Here is a table of 6 crystals that contain aluminium with their Fermi velocity, mean nearest-neighbour distance and density of states near the Fermi level, all calculated with PBEsol in VASP.

<table>
<tr><th>crystal</th><th>structure</th><th>mean Fermi velocity (×10⁵ m/s)</th><th>mean nearest-neighbour distance (Å)</th><th>DOS within 0.2 eV of the Fermi level (states/eV per atom)</th></tr>
<tr><td>LiY2Al</td><td>Heusler</td><td>2.3</td><td>3.13</td><td>0.86</td></tr>
<tr><td>Al2CuIr</td><td>P4mm</td><td>4.2</td><td>2.51</td><td>0.43</td></tr>
<tr><td>Al2CoCu</td><td>P2/m</td><td>4.2</td><td>2.51</td><td>0.55</td></tr>
<tr><td>Al3Mo</td><td>P4/mmm</td><td>5.5</td><td>2.75</td><td>0.56</td></tr>
<tr><td>AlCuPt</td><td>P3m1</td><td>7.0</td><td>2.55</td><td>0.45</td></tr>
<tr><td>AlIn</td><td>zinc blende</td><td>7.9</td><td>2.70</td><td>0.75</td></tr>
</table>

In most cases, a crystal whose density of states near the Fermi level is higher also has a mean nearest-neighbour distance that is larger. The trend does not hold everywhere. Al2CoCu has a higher density of states near the Fermi level than AlCuPt (0.55 states/eV per atom vs. 0.45 states/eV per atom), and still its mean nearest-neighbour distance (2.51 Å) is smaller than that of AlCuPt (2.55 Å).